The following table gives minimum direct gaps for 6 crystals with the rutile structure. The values were obtained with G0W0@PBE, as implemented in ABINIT. The crystal structures were relaxed beforehand with PBEsol. Only the chemical formula is needed for the mean atomic mass, so it is not a result of the calculations.

```json
[
  {"crystal": "MgH2", "minimum direct gap (eV)": 6.65, "mean atomic mass (u)": 8.8},
  {"crystal": "HfO2", "minimum direct gap (eV)": 5.82, "mean atomic mass (u)": 70.2},
  {"crystal": "MgBr2", "minimum direct gap (eV)": 5.33, "mean atomic mass (u)": 61.4},
  {"crystal": "ZrO2", "minimum direct gap (eV)": 5.10, "mean atomic mass (u)": 41.1},
  {"crystal": "GeO2", "minimum direct gap (eV)": 3.28, "mean atomic mass (u)": 34.9},
  {"crystal": "TiO2", "minimum direct gap (eV)": 3.14, "mean atomic mass (u)": 26.6}
]
```

The minimum direct gap does not follow the mean atomic mass in any clear way here.